## A look at band gap and effective hole mass in crystals that contain yttrium

Here are 10 crystals that contain yttrium, each with its band gap and effective hole mass. The numbers come from calculations with LAK, run in VASP 6.6.1. The crystal structures were relaxed beforehand with PBEsol.

```
crystal	structure	band gap (eV)	hole mass (mₑ)
Y2ScInN4	R3m	1.4	0.464
YSc5N6	P2/m	0.5	0.360
LaYGa2O6	I-42m	4.3	0.882
YSc2AlN4	I4/mmm	1.0	0.409
Y2Sc2InN5	Cm	1.6	0.503
YScGaN3	P3m1	1.4	0.753
Y2AlInN4	R3m	1.6	0.696
YGaInN3	C2/m	1.4	0.705
Y2GaN3	P3m1	1.5	2.362
Y6ScGaN8	P2/m	0.9	0.432
```

At the top of the band gap scale sits LaYGa2O6, with 4.3 eV. At the bottom sits YSc5N6, with 0.5 eV. There is a clear tendency here. The effective hole mass is usually larger when the band gap is larger. Compare Y2Sc2InN5 with YScGaN3. The band gap is 1.6 eV for Y2Sc2InN5 and 1.4 eV for YScGaN3. The effective hole mass is 0.503 mₑ for Y2Sc2InN5 and 0.753 mₑ for YScGaN3. So Y2Sc2InN5 has the larger band gap but the smaller effective hole mass. Among the crystals, 6 contain scandium. Their mean band gap is 1.1 eV, compared with 2.2 eV for the others.